This page gives calculated band gap and Young's modulus for 8 crystals that contain oxygen. The calculations were done in VASP at the PBEsol level.

```
crystal,structure,band gap (eV),Young's modulus (GPa)
ZnGeO2,Pm,1.7,44.88
Zn4SO3,P-43m,0.4,102.51
LaNbO3,cubic perovskite,0.0,114.53
MgZnGeSnO6,R3,2.3,197.13
Na2TiO3,Immm,1.4,197.17
BaSrZr2O6,Pmm2,3.2,213.82
HfGeO4,P4/nbm,4.0,215.93
BaSrHfGeO6,F-43m,4.3,270.04
```

In terms of band gap, LaNbO3 sits at the low end with 0.0 eV and BaSrHfGeO6 at the high end with 4.3 eV. On the whole, the Young's modulus and the band gap go up together: a higher Young's modulus tends to come with a larger band gap. LaNbO3 and ZnGeO2 go the other way. Although the Young's modulus of LaNbO3 (114.53 GPa) is higher than that of ZnGeO2 (44.88 GPa), the band gap of LaNbO3 (0.0 eV) is smaller than that of ZnGeO2 (1.7 eV). Crystals that contain germanium (4 of them) have a mean band gap of 3.1 eV, compared with 1.2 eV for the others.

Not every crystal in this list is necessarily one that can be made, since calculations of this kind don't show that, and some exist only on paper.